Computed work function, surface energy and net spin moment per atom of films that contain manganese

The table below lists the work function, surface energy and net spin moment per atom of 12 films that contain manganese, all calculated with PBEsol in GPAW.

```
crystal         crystal structure    film  work function (eV)  surface energy (J/m²)  net moment per atom (μB)
MnW(010)                     Cmm2   6.4 Å                 4.9                   3.21                       0.6
Mn2CoNi(110)               P4/mmm   6.1 Å                 4.8                   2.44                       2.0
NbMnSi2(001)                 P2_1   9.5 Å                 3.5                   2.31                       0.3
MnNi(110)               CsCl type   6.1 Å                 4.7                   2.07                       2.1
NbMnP2(10-10)               P-3m1   5.6 Å                 4.9                   1.79                       0.7
Mn2As(100)                 P4/nmm   5.3 Å                 4.1                   1.72                       1.9
MnCo2Sb(110)              Heusler   8.4 Å                 4.6                   1.56                       1.3
Mn2CuSn(100)                 Ama2   8.6 Å                 4.5                   1.45                       1.4
MnTe(11-20)             NiAs type   6.2 Å                 4.4                   0.66                       2.0
CsMnP(100)                 P4/nmm   3.8 Å                 2.9                   0.65                       0.9
MnNiTe2(10-10)              P-3m1  10.4 Å                 4.6                   0.55                       0.8
MnCdTe2(11-20)              P-3m1   8.3 Å                 4.9                   0.25                       1.2
```

Of all the crystals in the table, MnW(010) has the highest surface energy at 3.21 J/m², while MnCdTe2(11-20) has the lowest at 0.25 J/m². In this table the surface energy and the work function show no clear relation to each other.

Taken as a group, the 3 crystals that contain tellurium have a mean surface energy of 0.49 J/m², the others one of 1.91 J/m². Although the surface energy of MnTe(11-20) (0.66 J/m²) is almost equal to that of CsMnP(100) (0.65 J/m²), the two crystals differ markedly in work function: 4.4 eV against 2.9 eV.